Below are PBEsol values of minimum direct gap, effective electron mass and volume per atom for 10 crystals of four elements, obtained with VASP 6.6.1. Unlike the other columns, the mean atomic mass is fixed by the formula alone.

```
crystal            minimum direct gap (eV)  electron mass (mₑ)  mean atomic mass (u)  volume per atom (Å³)
Mg3Cd3Te5Se (Cm)                     1.155                 0.1                    94                  32.6
RbMgInP2 (P-4m2)                     0.967                 0.2                    57                  30.2
Cs2LiYCl6 (Fm-3m)                    4.849                 1.2                    57                  27.8
SrMg2AsP (P3m1)                      1.846                 0.4                    48                  23.7
AlBSbAs (R3m)                        1.144                 0.3                    59                  20.6
Li2GaBiO4 (P-3m1)                    2.193                 0.3                    45                  13.6
B5SbAs2P2 (Imm2)                     0.308                 0.3                    39                  13.6
GaIn3Cd2O8 (R-3m)                    1.012                 0.2                    55                  13.3
Sc3AlCd2O8 (R-3m)                    2.502                 0.3                    37                  12.3
YAl3In2N6 (P3m1)                     1.592                 0.4                    40                  10.7
```

Mg3Cd3Te5Se has the largest volume per atom (32.6 Å³), YAl3In2N6 the smallest (10.7 Å³). Where the volume per atom is larger, the mean atomic mass is usually higher too. Counter to this, the mean atomic mass of RbMgInP2 (57 u) is lower than that of AlBSbAs (59 u), although RbMgInP2 has the larger volume per atom (30.2 Å³ against 20.6 Å³).